## Results for crystals that contain germanium: band gaps

Below are 13 crystals that contain germanium with their band gaps. The values come from calculations with G0W0@PBEsol, run in VASP. The geometries come from an earlier relaxation with LDA. The mean atomic mass was not calculated with the other values. It is taken from the formula.

```
crystal      structure  band gap (eV)  mean atomic mass (u)
Si2Ge3Sn          Imm2            0.7                 65.46
SiGe              R-3m            0.9                 50.36
SiGe       zinc blende            1.0                 50.36
ZrGeO4            Pmmn            2.7                 37.98
SiGeSe2S2           C2            2.7                 53.80
GeSnO3            Amm2            2.8                 47.87
HfGeO4            Cmmm            3.6                 52.52
In2Ge2O7          C2/m            4.0                 44.26
In2SiGeO7           Cm            4.6                 40.21
TiGeO4            Immm            5.2                 30.75
MgZnGe2O6           R3            5.4                 33.09
GeO2            P3_221            6.1                 34.88
GeO2             Fd-3m            6.5                 34.88
```

Most pairs of crystals follow one pattern. The one with the larger band gap has the lower mean atomic mass. This does not hold for SiGeSe2S2 and SiGe (R-3m). SiGeSe2S2 has the larger band gap of the two, 2.7 eV against 0.9 eV. Its mean atomic mass of 53.80 u is higher than the 50.36 u of SiGe (R-3m). Of these crystals, GeO2 (Fd-3m) has the largest band gap, at 6.5 eV. Si2Ge3Sn has the smallest band gap, at 0.7 eV.